In this exercise we work with 16 crystals of space group Cm that contain aluminium, whose band gap and formation energy were computed at the PBEsol level in GPAW 26.7.0.

| crystal | band gap (eV) | formation energy (eV/atom) |
|---|---|---|
| Ba3ZrAl2O8 | 2.6 | -2.9705 |
| TaVAl2O8 | 2.2 | -2.7713 |
| Al5InAs2P4 | 1.6 | -0.4560 |
| Al3InCd2O8 | 1.2 | -2.1209 |
| Al6SbAs5 | 1.0 | -0.3598 |
| Zn3Al3SbAs2Se3 | 0.9 | -0.4877 |
| Al4In4SbAs3P4 | 0.5 | -0.2894 |
| Al2Ga3Sb3As2 | 0.4 | -0.2056 |
| TiTaNb2Al8 | 0.0 | -0.3388 |
| AlCuAg2 | 0.0 | -0.0829 |
| Al5In3Bi2Sb4P2 | 0.0 | -0.0756 |
| Zn2Al5Cu3 | 0.0 | -0.0794 |
| TaNbAl4Ni2 | 0.0 | -0.2424 |
| Al5CuPt | 0.0 | -0.3315 |
| Al5CoAg | 0.0 | -0.1217 |
| Al5Ni2Cu2Ir | 0.0 | -0.4872 |

As a rule, though not without exceptions, a larger band gap goes with a lower formation energy in this table. Against the tendency, Al4In4SbAs3P4 combines a larger band gap than Al5Ni2Cu2Ir (0.5 eV against 0.0 eV) with a formation energy that is higher (-0.2894 eV/atom against -0.4872 eV/atom). The formation energy ranges from -2.9705 eV/atom for Ba3ZrAl2O8 up to -0.0756 eV/atom for Al5In3Bi2Sb4P2.